### Volume per atom, minimum optical phonon frequency and maximum zone-centre phonon frequency without LO shift of crystals that contain phosphorus

For 8 crystals that contain phosphorus, the volume per atom, minimum optical phonon frequency and maximum zone-centre phonon frequency without LO shift given below were obtained from PBEsol calculations performed with CP2K.

| crystal | volume per atom (Å³) | min. optical phonon at Γ (cm⁻¹) | max. phonon at Γ, no LO shift (cm⁻¹) |
|---|---|---|---|
| CaPbPBr (Pmm2) | 37.7 | -27.7 | 290.2 |
| SrP2C (R-3m) | 30.0 | 97.0 | 1273.2 |
| SrSnPCl (R3m) | 29.0 | 78.8 | 272.9 |
| Al4As3P (P-43m) | 22.7 | 91.4 | 388.9 |
| B4Sb3P (P-43m) | 16.5 | 129.7 | 654.1 |
| CaRh2P2 (I4/mmm) | 15.5 | 95.0 | 433.1 |
| ZnCuP (half-Heusler) | 14.7 | 123.3 | 219.8 |
| B2PN (P-4m2) | 8.7 | 402.3 | 907.0 |

For most of the crystals, a higher minimum optical phonon frequency goes together with a smaller volume per atom. Not all crystals follow this pattern. The minimum optical phonon frequency is higher for SrP2C (97.0 cm⁻¹) than for Al4As3P (91.4 cm⁻¹), whereas the volume per atom of SrP2C (30.0 Å³) is larger than that of Al4As3P (22.7 Å³). The largest volume per atom in the table is that of CaPbPBr, at 37.7 Å³, whereas B2PN, at 8.7 Å³, has the smallest.

In the phonon frequencies listed in the table, negative values denote imaginary frequencies. An imaginary frequency indicates that the structure is not stable in this form.